In the table below are the formation energy and mean nearest-neighbour distance of 11 crystals of two elements. These values were not taken from elsewhere but calculated by us with PBE+rVV10L in VASP.

| crystal | structure | formation energy (eV/atom) | mean nearest-neighbour distance (Å) |
|---|---|---|---|
| IrSi | Pnma | -0.689 | 2.424 |
| NbN | NiAs type | -1.143 | 2.224 |
| InBi | Pmmn | 0.014 | 3.136 |
| NbSi2 | P6_422 | -0.590 | 2.589 |
| NbAg | R-3m | 0.284 | 2.838 |
| NbN | zinc blende | -0.717 | 2.070 |
| NbGa3 | I4/mmm | -0.337 | 2.695 |
| NbAg | Cmmm | 0.248 | 2.728 |
| SrGa2 | P6/mmm | -0.504 | 2.826 |
| Ta2Mo3 | R-3m | -0.169 | 2.745 |
| CrGa4 | Im-3m | -0.148 | 2.440 |

Of all the entries, InBi shows the largest mean nearest-neighbour distance, namely 3.136 Å, and NbN (zinc blende) the smallest, namely 2.070 Å. There is a general tendency for the mean nearest-neighbour distance to be larger where the formation energy is higher, even if not every crystal follows it. Against this trend, CrGa4 combines a higher formation energy than SrGa2 (-0.148 eV/atom versus -0.504 eV/atom) with a mean nearest-neighbour distance that is smaller (2.440 Å versus 2.826 Å).